**Crystals that contain oxygen and their effective electron mass, Poisson's ratio and longitudinal speed of sound**

This update covers 10 crystals that contain oxygen, with the effective electron mass, Poisson's ratio and longitudinal speed of sound of each calculated with HSE06 in VASP.

| crystal | electron mass (mₑ) | Poisson's ratio | longitudinal speed of sound (km/s) |
|---|---|---|---|
| SrSnO3 (cubic perovskite) | 0.23 | 0.250 | 6.88 |
| KTaO3 (cubic perovskite) | 0.40 | 0.235 | 7.53 |
| Be4SO3 (P-43m) | 0.44 | 0.216 | 10.92 |
| SiO2 (I-42d) | 0.56 | 0.061 | 5.68 |
| Hf2SiGeO8 (I-4m2) | 0.56 | 0.301 | 7.16 |
| SrTiO3 (cubic perovskite) | 0.57 | 0.234 | 8.35 |
| NbAlPb2O6 (Fm-3m) | 0.58 | 0.279 | 6.06 |
| LaAlO3 (R-3c) | 0.61 | 0.284 | 7.15 |
| Nb2O5 (C2/m) | 0.63 | 0.330 | 5.30 |
| Ta2O5 (C2/m) | 0.72 | 0.336 | 4.32 |

Where the effective electron mass is larger, the Poisson's ratio is usually higher too. The trend does not hold for SiO2 compared with SrSnO3. With 0.56 mₑ against 0.23 mₑ, SiO2 has the larger effective electron mass, but its Poisson's ratio of 0.061 is lower than that of SrSnO3, which is 0.250. Of the crystals in the table, Ta2O5 has the largest effective electron mass, at 0.72 mₑ, and SrSnO3 the smallest, at 0.23 mₑ.